**Crystals of space group Imm2: lattice thermal conductivity at 300 K and mean nearest-neighbour distance**

This table holds lattice thermal conductivity at 300 K and mean nearest-neighbour distance for 7 crystals of space group Imm2, each obtained from PBEsol calculations run in VASP.

| crystal | lattice thermal conductivity at 300 K (W/(m K)) | mean nearest-neighbour distance (Å) |
|---|---|---|
| AlIn2N3 | 64.2 | 1.98 |
| Zn2HgSe2S | 2.8 | 2.43 |
| In3Sb2P | 10.0 | 2.64 |
| Al2BP3 | 60.6 | 2.11 |
| Si9Pb | 24.6 | 2.37 |
| Si9Ge | 49.5 | 2.36 |
| Al2InSbP2 | 19.1 | 2.45 |

As a rule, the entries with higher lattice thermal conductivities at 300 K show smaller mean nearest-neighbour distances. In3Sb2P and Zn2HgSe2S go against this: In3Sb2P has the higher lattice thermal conductivity at 300 K (10.0 W/(m K) against 2.8 W/(m K)), yet its mean nearest-neighbour distance is larger, 2.64 Å against 2.43 Å. In3Sb2P has the largest mean nearest-neighbour distance in the table, 2.64 Å, and AlIn2N3 the smallest, 1.98 Å.